**Crystals of space group R3m: volume per atom and density**

The table lists the volume per atom and density of 10 crystals of space group R3m, calculated with optB88-vdW in CP2K.

| crystal | volume per atom (Å³) | density (g/cm³) |
|---|---|---|
| ZnSiN2 | 10.812 | 4.7 |
| NbSbN2Cl2 | 17.898 | 4.8 |
| Ga2O3 | 10.697 | 5.8 |
| YAgI2F2 | 27.279 | 5.0 |
| In2AsP | 28.311 | 4.9 |
| Ga7Sb2P5 | 23.601 | 4.5 |
| InHgPt | 23.121 | 12.2 |
| SiSn3 | 32.836 | 4.9 |
| Bi2TeO2 | 22.610 | 8.5 |
| CuSbTe2 | 33.242 | 5.5 |

The table shows no clear relation between density and volume per atom. For a crystal, the density is the ratio of mean atomic mass to volume per atom. Expressed in u and Å³, this ratio times 1.6605 gives the density in g/cm³. No crystal in the table exceeds the density of InHgPt, which is 12.2 g/cm³, and none falls below that of Ga7Sb2P5, which is 4.5 g/cm³.